A table of band gaps for crystals that contain tungsten

Below are the band gaps of 10 crystals that contain tungsten. They come from LDA calculations in GPAW. All geometries had been optimized with r2SCAN+D3(BJ) before this work. The column for mean atomic mass is derived from the formula rather than calculated.

```
crystal	band gap (eV)	mean atomic mass (u)
W2TeS3 (C2/m)	0.602	98.6
WSnS4 (P-6m2)	0.000	71.8
Nb2W2TeSe7 (Pm)	0.000	102.8
WMoS4 (Pmmn)	0.858	68.0
W2Te3Se (Pm)	0.000	138.2
WMoSe2S2 (P-6m2)	0.504	83.6
W3MoTe2Se6 (Pmm2)	0.815	114.7
ReWS4 (P-6m2)	0.000	83.0
ReWS4 (Cm)	0.000	83.0
W4Se5S3 (Pm)	0.873	102.2
```

In this table, band gap and mean atomic mass show no clear relation. The band gap of WMoS4 (0.858 eV) is close to that of W4Se5S3 (0.873 eV). The mean atomic mass, however, is 68.0 u for WMoS4 and 102.2 u for W4Se5S3.